Each of the 13 point defects in crystals that contain phosphorus in the table has its distance to the site's neighbours and change in volume per atom from a calculation with PBEsol, run in VASP.

```
crystal     crystal structure                                                               defect  mean distance to neighbours (Å)  change in volume (%)
GaB2P3                   P3m1                                           Si-doped, cell of 24 atoms                           1.9883                  -0.6
TiCdAsP                   R3m                                                                25% O                           2.3267                  -6.5
ZnSiP2                    R3m                                           Ge-doped, cell of 28 atoms                           2.3405                   0.7
AlIn2PN2                 P3m1                                           As-doped, cell of 36 atoms                           2.4184                   0.7
Al6As5P                    Cm                                           Ga-doped, cell of 36 atoms                           2.4429                  -0.1
Al4AsP3                 I-42m  Ge-doped, −0.5% biaxial strain in the (001) plane, cell of 32 atoms                           2.4682                   0.7
ZnGeP2                  I-42d                                           Se-doped, cell of 32 atoms                           2.5047                   1.4
Al4Ga2As5P                 Cm                                           Sn-doped, cell of 36 atoms                           2.5841                   1.4
Al4In4AsP7                 P2                                           Sn-doped, cell of 32 atoms                           2.6763                   2.1
Al6SbAs4P                C222                                                             6.25% Te                           2.6937                   0.8
AlGa2In3P6               P3m1                                           Pb-doped, cell of 36 atoms                           2.6986                   2.3
Y2PN                     R-3m                                           La-doped, cell of 28 atoms                           2.7059                   1.7
AlGaP2Se8                  C2                                                             12.5% Cl                           2.7414                  12.3
```

The change in volume per atom and the distance to the site's neighbours tend to rise together: a larger change in volume per atom usually comes with a larger distance to the site's neighbours. The tendency does not hold for Ge-doped ZnSiP2 and Ga-doped Al6As5P. The change in volume per atom of Ge-doped ZnSiP2 is larger (0.7 % against -0.1 %), but its distance to the site's neighbours is smaller (2.3405 Å against 2.4429 Å). Of all entries, AlGaP2Se8 with 12.5% Cl shows the largest change in volume per atom and TiCdAsP with 25% O the smallest change in volume per atom.